# Mean nearest-neighbour distance, Poisson's ratio and elastic constant C44 of crystals of two elements

Here we give calculated mean nearest-neighbour distance, Poisson's ratio and elastic constant C44 for 10 crystals of two elements. All values come from r2SCAN runs in the unnamed code.

| crystal | mean nearest-neighbour distance (Å) | Poisson's ratio | C44 (GPa) |
|---|---|---|---|
| ThAs (CsCl type) | 3.16 | 0.3412 | 29.5 |
| LaAs (rock salt) | 3.10 | 0.2403 | 33.0 |
| CdTe (rock salt) | 3.04 | 0.3173 | 19.4 |
| In2Cd (antifluorite) | 2.98 | 0.4287 | 7.0 |
| Al3Rh (Cu3Au type) | 2.72 | 0.3236 | 65.8 |
| AgRh3 (P4/mmm) | 2.67 | 0.2975 | 105.2 |
| Mo3Si (Pm-3n) | 2.51 | 0.2740 | 122.1 |
| FeCo (CsCl type) | 2.46 | 0.2524 | 147.4 |
| WN (NiAs type) | 2.19 | 0.3598 | 86.5 |
| ScN (zinc blende) | 2.11 | 0.3549 | 75.5 |

Broadly, a higher elastic constant C44 goes with a smaller mean nearest-neighbour distance in this set. Mo3Si runs against this trend: its elastic constant C44 is higher than that of ScN (122.1 GPa against 75.5 GPa), yet its mean nearest-neighbour distance, at 2.51 Å, is larger than the 2.11 Å of ScN.